Here are calculated maximum atomic spin moment, mean nearest-neighbour distance and formation energy for 6 crystals that contain selenium. The calculations were done with PBE in the unnamed code.

| crystal | structure | max. spin moment of an atom (μB) | mean nearest-neighbour distance (Å) | formation energy (eV/atom) |
|---|---|---|---|---|
| DyTlTeSe | R3m | 4.717 | 3.080 | -1.1777 |
| Zr2TiSe6 | Immm | 0.506 | 2.739 | -0.9152 |
| KGdIr2Se6 | P4/mmm | 6.903 | 2.660 | -0.5194 |
| Ga4FeAgSe8 | C2 | 3.224 | 2.436 | -0.4414 |
| MnPbSe2 | I4_1/amd | 4.277 | 2.830 | -0.4378 |
| FeCu2Se3 | P-6m2 | 2.858 | 2.392 | -0.0263 |

Where the mean nearest-neighbour distance is larger, the formation energy is usually lower. One exception is MnPbSe2: its mean nearest-neighbour distance is larger than that of KGdIr2Se6 (2.830 Å against 2.660 Å), yet its formation energy is higher (-0.4378 eV/atom against -0.5194 eV/atom). Formation energy ranges from -1.1777 eV/atom for DyTlTeSe up to -0.0263 eV/atom for FeCu2Se3.